This table gives the minimum optical phonon frequency, band gap and volume per atom of 6 crystals of four elements. The values are results of calculations with r2SCAN+rVV10 in the unnamed plane-wave code.

```
crystal      structure  min. optical phonon at Γ (cm⁻¹)  band gap (eV)  volume per atom (Å³)
Sc3BiTe2Se4         Cm                               47          1.120                  27.3
Sc3SbTe3Se3         Pm                               55          1.103                  28.0
Pb3BPO3       P6_3/mmc                               22          0.000                  18.0
GaIn3Se3S         P3m1                               19          0.903                  27.4
ScAlGa2O6        P-6m2                               59          3.307                  10.5
TiAlMoC          P-3m1                               97          0.000                  13.4
```

Knowing the band gap of a crystal in this table does not tell us much about its minimum optical phonon frequency. Of the crystals listed, 3 contain scandium. Their mean band gap is 1.843 eV. The mean for the remainder is 0.301 eV.

A caution is in order. Calculations like these do not establish that each crystal can be made, and some exist only on paper.